### Comparison of sodium vacancies by outward shift of the neighbours, density of states near the Fermi level, defect formation energy and maximum shift of a host atom

Below are 6 sodium vacancies with their outward shift of the neighbours, density of states near the Fermi level, defect formation energy and maximum shift of a host atom, each calculated in GPAW using PBEsol.

| crystal | crystal structure | defect | mean outward shift of neighbours (Å) | DOS within 0.4 eV of the Fermi level (states/eV per atom) | defect formation energy (eV) | max. shift of a host atom (Å) |
|---|---|---|---|---|---|---|
| Na6GeSe | P-6m2 | Na vacancy (9-fold site), cell of 23 atoms | −0.37 | 0.304 | 0.756 | 0.608 |
| Na6TlBi | R-3m | Na vacancy (next to 1 Bi, 10 Na and 3 Tl), cell of 31 atoms | −0.20 | 0.415 | 0.448 | 1.067 |
| Na2BrN | P-6m2 | Na vacancy (next to 3 Br, 3 N and 3 Na), cell of 31 atoms | −0.13 | 0.315 | 0.249 | 0.645 |
| NaAlSi | P4/nmm | Na vacancy, cell of 23 atoms | −0.05 | 0.200 | 1.092 | 0.126 |
| NaPt3B | P6/mmm | Na vacancy (14-fold site), cell of 29 atoms | −0.05 | 0.297 | 1.618 | 0.408 |
| NaGa4 | I4/mmm | Na vacancy, cell of 24 atoms | −0.02 | 0.261 | 0.583 | 0.065 |

Crystals with a larger maximum shift of a host atom tend to have a higher density of states near the Fermi level as well. Not every pair follows the rule. The maximum shift of a host atom of the Na vacancy in NaAlSi is larger than that of the Na vacancy in NaGa4, 0.126 Å against 0.065 Å, yet its density of states near the Fermi level, 0.200 states/eV per atom, is lower than that of the Na vacancy in NaGa4, 0.261 states/eV per atom. At the top in density of states near the Fermi level stands the Na vacancy in Na6TlBi with 0.415 states/eV per atom, at the bottom the Na vacancy in NaAlSi with 0.200 states/eV per atom. Each defect is neutral. Atoms removed or added are exchanged with the pure elements.